Using MACE 0.3.16 with MACE-MPA-0, the density, mean nearest-neighbour distance and maximum zone-centre phonon frequency without LO shift were calculated for 20 crystals that contain molybdenum, and the table below gives the values.

| crystal | density (g/cm³) | mean nearest-neighbour distance (Å) | max. phonon at Γ, no LO shift (cm⁻¹) |
|---|---|---|---|
| K2MoBr3Cl3 (R3m) | 3.02 | 2.714 | 299.12 |
| MoTe2O9 (Cmmm) | 4.53 | 1.925 | 819.85 |
| Sc2MoN2O2 (P-6m2) | 4.62 | 2.121 | 499.94 |
| Re2MoO9 (Cmmm) | 5.55 | 1.897 | 770.36 |
| CoMoSi4 (Cmme) | 5.82 | 2.455 | 378.82 |
| Ti3Al2Mo3C4 (P3m1) | 5.99 | 2.211 | 662.38 |
| Ti5Mo2C3N4 (Cm) | 6.29 | 2.104 | 636.94 |
| ZrTi2MoGe4 (C2/m) | 6.74 | 2.579 | 260.14 |
| NiMo6Se8 (R-3) | 6.91 | 2.496 | 279.44 |
| NbMoSi (P3m1) | 7.45 | 2.490 | 344.44 |
| CrMo2N3 (P-3m1) | 8.32 | 2.116 | 622.16 |
| CoCuMo2 (P3m1) | 9.35 | 2.601 | 195.33 |
| AgMo (Pmma) | 10.19 | 2.675 | 175.39 |
| CoRuMo2 (P3m1) | 10.35 | 2.607 | 204.98 |
| HfMoN2 (P4/nmm) | 11.17 | 2.151 | 538.67 |
| TaMo3 (Cu3Au type) | 11.42 | 2.888 | 190.91 |
| TaMo3 (Pm-3n) | 11.75 | 2.624 | 156.20 |
| TaMo2 (Cmcm) | 12.56 | 2.726 | 230.88 |
| CuAgIrMo (P3m1) | 12.57 | 2.693 | 197.16 |
| WMo (CsCl type) | 14.67 | 2.740 | 192.26 |

At one end of the range lies MoTe2O9, with a maximum zone-centre phonon frequency without LO shift of 819.85 cm⁻¹. At the other lies TaMo3 (Pm-3n), with 156.20 cm⁻¹. In most cases, a crystal with a larger mean nearest-neighbour distance has a lower maximum zone-centre phonon frequency without LO shift. An exception to the tendency is found in K2MoBr3Cl3 and CoCuMo2, where the mean nearest-neighbour distance is larger for K2MoBr3Cl3 (2.714 Å versus 2.601 Å) while the maximum zone-centre phonon frequency without LO shift of K2MoBr3Cl3 is higher (299.12 cm⁻¹ versus 195.33 cm⁻¹). Averaged over the 3 crystals that contain oxygen, the maximum zone-centre phonon frequency without LO shift is 696.72 cm⁻¹. For the remaining crystals the mean is 327.37 cm⁻¹.